# Crystals that contain germanium: density, volume per atom and formation energy

For 9 crystals that contain germanium I ran rev-vdW-DF2 calculations in VASP 6.6.1. The table shows the resulting density, volume per atom and formation energy. I didn't compute the mean atomic mass. It is simply worked out from the formula.

| crystal | density (g/cm³) | volume per atom (Å³) | mean atomic mass (u) | formation energy (eV/atom) |
|---|---|---|---|---|
| Sc2Ge2Te5 (R3m) | 5.6 | 28.81 | 97 | −0.697 |
| GeSnSb8S14 (P2/m) | 4.7 | 23.89 | 67 | −0.372 |
| GeSnBi4Se8 (Cm) | 7.0 | 28.04 | 119 | −0.359 |
| CaGeCS (Pmm2) | 3.3 | 19.76 | 39 | −0.166 |
| Ga4GeTe7 (P-3m1) | 6.4 | 26.85 | 104 | −0.159 |
| Ta2Si4GeC5 (P3m1) | 6.7 | 12.57 | 51 | −0.001 |
| Ta2Si3GeC4 (P3m1) | 7.3 | 12.90 | 57 | 0.007 |
| Si7Ge4SnC4 (P3m1) | 4.4 | 15.59 | 41 | 0.169 |
| GeC (NiAs type) | 6.6 | 10.73 | 42 | 1.323 |

In general, the formation energy goes down as the volume per atom goes up. Where the volume per atom is larger, the formation energy tends to be lower. It doesn't hold for every pair. For Si7Ge4SnC4 I get a volume per atom of 15.59 Å³ and a formation energy of 0.169 eV/atom, for Ta2Si4GeC5 a volume per atom of 12.57 Å³ and a formation energy of −0.001 eV/atom, so Si7Ge4SnC4 has the larger volume per atom but its formation energy is higher. I get a mean formation energy of 0.266 eV/atom for the 5 crystals that contain carbon and −0.397 eV/atom for all others.